### Distance to the site's neighbours and change in volume per atom of point defects in crystals that contain selenium, computed values

Listed here are 7 point defects in crystals that contain selenium together with their distance to the site's neighbours and change in volume per atom, which were computed with PBE+D3(BJ) using the unnamed plane-wave code.

```
crystal	crystal structure	defect	mean distance to neighbours (Å)	change in volume (%)
NbWSeS3	P3m1	11.1% As	2.56	-0.2
GeSeS	P-3m1	7.14% In	2.69	1.0
WMoSeS3	P3m1	25% Bi	2.63	5.1
WTeSe	P-6m2	Bi-doped, cell of 24 atoms	3.04	6.2
TaSnSe4	P-3m1	Zr-doped, cell of 24 atoms	2.70	1.4
WMo3Se3S5	Pm	Bi-doped, cell of 24 atoms	2.87	2.0
Hf2Sn2Se3S5	Cm	P-doped, cell of 24 atoms	2.56	-2.2
```

The change in volume per atom and the distance to the site's neighbours tend to rise together: where the change in volume per atom is larger, the distance to the site's neighbours is mostly larger too. This is not without exceptions. WMoSeS3 with 25% Bi, whose change in volume per atom of 5.1 % is larger than that of Zr-doped TaSnSe4 (1.4 %), has a distance to the site's neighbours of 2.63 Å, which is smaller than the 2.70 Å of Zr-doped TaSnSe4.